## Table of distance to the site's neighbours, density of states near the Fermi level and change in volume per atom for point defects in crystals that contain silicon

I calculated the distance to the site's neighbours, density of states near the Fermi level and change in volume per atom of 9 point defects in crystals that contain silicon with r2SCAN, using VASP, and collected the results in the table below.

```
crystal     crystal structure                      defect  mean distance to neighbours (Å)  DOS within 0.4 eV of the Fermi level (states/eV per atom)  change in volume (%)
TaSiC2                   P3m1  Nb-doped, cell of 36 atoms                           2.0904                                                        0.4                 0.010
NiPdSi                  P-62m  Ge-doped, cell of 27 atoms                           2.4109                                                        0.3                 0.855
W4Si5Ge3                 Amm2  As-doped, cell of 36 atoms                           2.6800                                                        0.2                 0.694
Si2Sn                      Cm                     12.5% P                           2.4061                                                        0.1                −0.847
AlCo2Si2                P-3m1  Pt-doped, cell of 30 atoms                           2.5634                                                        0.3                 2.301
TiTaSi2Ge2                 C2                    12.5% In                           2.8326                                                        0.3                 2.716
Si5Sn3                   P3m1                    8.33% Al                           2.4732                                                        0.1                −1.274
YTaSi2                 Pmc2_1                      25% Hf                           2.8285                                                        0.3                 1.719
Si5C                    P-6m2  Al-doped, cell of 36 atoms                           2.3550                                                        0.1                 0.395
```

Crystals with a larger change in volume per atom mostly have a larger distance to the site's neighbours as well. Al-doped Si5C has a larger change in volume per atom than Si5Sn3 with 8.33% Al (0.395 % against −1.274 %), yet its distance to the site's neighbours is smaller (2.3550 Å against 2.4732 Å). Of all the crystals here, TiTaSi2Ge2 with 12.5% In has the largest distance to the site's neighbours (2.8326 Å) and Nb-doped TaSiC2 the smallest distance to the site's neighbours (2.0904 Å).